# Crystals that contain silicon: effective hole mass and band gap

This table holds effective hole mass and band gap for 7 crystals that contain silicon. The values come from vdW-DF calculations in SIESTA 5.4.2. Geometries were relaxed with PBEsol in a preceding step.

| crystal | structure | hole mass (mₑ) | band gap (eV) |
|---|---|---|---|
| MgSiO3 | C2/m | 2.8 | 4.8 |
| Mg2SiGeN4 | Pc | 1.7 | 3.7 |
| Si3SnO8 | P2/m | 1.4 | 3.0 |
| Zn2SiGeN4 | Pc | 1.1 | 3.1 |
| SiC | R3m | 0.7 | 2.0 |
| SiGeSn2N4 | Cm | 0.6 | 0.8 |
| Si3Ge3SnC | Cm | 0.2 | 0.4 |

The band gap ranges from 0.4 eV for Si3Ge3SnC to 4.8 eV for MgSiO3. As a rule, a larger band gap goes with a larger effective hole mass in this table. Compare Zn2SiGeN4 and Si3SnO8: the band gap is 3.1 eV against 3.0 eV, the effective hole mass 1.1 mₑ against 1.4 mₑ, so Zn2SiGeN4 combines a larger band gap with an effective hole mass that is smaller.